### Germanium-doped crystals: substitution energy, density of states near the Fermi level and change in volume per atom

For 7 germanium-doped crystals, the substitution energy, density of states near the Fermi level and change in volume per atom were calculated with r2SCAN using the unnamed plane-wave code, and the results are given below.

| crystal | crystal structure | defect | substitution energy (eV) | DOS within 0.4 eV of the Fermi level (states/eV per atom) | change in volume (%) |
|---|---|---|---|---|---|
| Ir | fcc | Ge-doped, cell of 27 atoms | 0.677 | 0.879 | 0.057 |
| Pd | fcc | Ge-doped, cell of 27 atoms | −1.686 | 1.463 | −0.206 |
| AlB2 | P6/mmm | Ge-doped, cell of 24 atoms | 2.740 | 0.118 | 2.979 |
| WSi2 | I4/mmm | Ge-doped, cell of 27 atoms | 5.750 | 0.213 | 1.979 |
| MoN | P6_3/mmc | Ge-doped, cell of 32 atoms | 3.280 | 0.388 | 1.321 |
| V2GaC | P6_3/mmc | Ge-doped, cell of 32 atoms | 0.136 | 0.568 | −0.089 |
| GaInSb2 | R3m | Ge-doped, cell of 32 atoms | 1.159 | 0.119 | −0.476 |

The highest density of states near the Fermi level was found for Ge-doped Pd, at 1.463 states/eV per atom. The lowest density of states near the Fermi level belonged to Ge-doped AlB2, at 0.118 states/eV per atom. A higher substitution energy generally went together with a lower density of states near the Fermi level. One exception was Ge-doped WSi2: its substitution energy was higher than that of Ge-doped AlB2 (5.750 eV against 2.740 eV), yet its density of states near the Fermi level was higher (0.213 states/eV per atom against 0.118 states/eV per atom). A further case was recorded for Ge-doped MoN and Ge-doped GaInSb2: although the substitution energy of Ge-doped MoN (3.280 eV) was higher than that of Ge-doped GaInSb2 (1.159 eV), the density of states near the Fermi level of Ge-doped MoN (0.388 states/eV per atom) was higher than that of Ge-doped GaInSb2 (0.119 states/eV per atom).

Each defect was neutral, and its energy was calculated for atoms exchanged with the pure elements.